Using r2SCAN in VASP, we calculated the density of states near the Fermi level, degree of spin polarisation near the Fermi level and maximum atomic spin moment of 6 crystals of space group P4/mmm, and the results are listed below. The structures used here had been relaxed beforehand with a different method, PBEsol. The column for mean atomic mass is taken from the formula of each crystal, not from the calculations.

| crystal | DOS within 0.2 eV of the Fermi level (states/eV per atom) | mean atomic mass (u) | degree of spin polarisation (%) | max. spin moment of an atom (μB) |
|---|---|---|---|---|
| FeNiO2 | 0.62 | 36.63 | 100 | 3.780 |
| HfVO4 | 0.12 | 48.90 | 100 | 1.099 |
| FeNi6Pt | 0.99 | 75.39 | 68 | 3.090 |
| VPb2BiO6 | 0.08 | 77.03 | 43 | 1.020 |
| TiAl4Ag2Mo | 0.42 | 58.44 | 40 | 1.440 |
| Cd6PtRuC2 | 0.43 | 99.46 | 27 | 1.451 |

The table spans maximum atomic spin moment values from 1.020 μB for VPb2BiO6 up to 3.780 μB for FeNiO2. On the whole, density of states near the Fermi level and maximum atomic spin moment go together here: where the density of states near the Fermi level is higher, the maximum atomic spin moment is usually larger too. Exceptions exist. For FeNi6Pt, the density of states near the Fermi level is 0.99 states/eV per atom and the maximum atomic spin moment 3.090 μB, for FeNiO2 they are 0.62 states/eV per atom and 3.780 μB, so the density of states near the Fermi level of FeNi6Pt is higher while its maximum atomic spin moment is smaller.